Crystals that contain sulfur: band gaps

We report the band gaps of 15 crystals that contain sulfur, calculated at the r2SCAN level with GPAW 26.7.0. Prior to these calculations, the geometries were relaxed using PBEsol. The formula alone determines the mean atomic mass listed in the table.

| crystal | structure | band gap (eV) | mean atomic mass (u) |
|---|---|---|---|
| Hg2TeS | P3m1 | 0.00 | 140.21 |
| Pb4SeS3 | Pm-3m | 0.43 | 125.49 |
| Cd3Te2S | I-4m2 | 1.06 | 104.08 |
| Cd4Se3S | Pm | 1.18 | 89.83 |
| Cd4Se3S | Cm | 1.21 | 89.83 |
| Hf2SiGeS2 | P-4m2 | 0.00 | 86.97 |
| ZrS | WC type | 0.00 | 61.64 |
| Ti2InTlS6 | Pmm2 | 0.32 | 60.73 |
| Ti2GaTlS6 | Pmm2 | 0.89 | 56.22 |
| TaVS5 | Pm | 0.00 | 56.03 |
| ZrS2 | P4_2/nmc | 1.08 | 51.78 |
| MgTiSb2S6 | R3 | 0.88 | 50.81 |
| AlAgS2 | P3m1 | 2.34 | 49.74 |
| MnZnS2 | Cm | 1.88 | 46.11 |
| ScS | rock salt | 0.00 | 38.51 |

Within this table, mean atomic mass gives little indication of band gap.